**Table of minimum direct gaps for crystals of four elements**

Values of minimum direct gaps for 9 crystals of four elements follow. They were calculated with HSE06 in VASP. All calculations used structures relaxed earlier with PBE. The mean atomic mass is not calculated but follows from the formula.

```
crystal       structure  mean atomic mass (u)  minimum direct gap (eV)
SrMg2FeH8         P-3m1                  16.7                     3.95
BaZrSi3O9         P-6c2                  32.6                     6.50
GaCuSeS      I2_12_12_1                  61.1                     1.49
ZrTiPb2O6            Cm                  64.9                     3.93
Hf2AgSbO6            R3                  68.3                     4.49
GaInBi2O6         P-6m2                  69.8                     3.02
SrCuBiS3           Cmcm                  76.1                     2.55
TaPb2BiO6         Fm-3m                  90.0                     1.91
Zn5HgTe4Se2        P3m1                  99.7                     0.52
```

The largest minimum direct gap belongs to BaZrSi3O9, at 6.50 eV. The smallest minimum direct gap belongs to Zn5HgTe4Se2, at 0.52 eV. A higher mean atomic mass tends to go with a smaller minimum direct gap, with some exceptions. The trend does not hold for GaInBi2O6 and GaCuSeS. GaInBi2O6 has the higher mean atomic mass, 69.8 u against 61.1 u, but its minimum direct gap is larger, 3.02 eV against 1.49 eV. The mean minimum direct gap is 3.97 eV among the 5 crystals that contain oxygen and 2.13 eV among the others.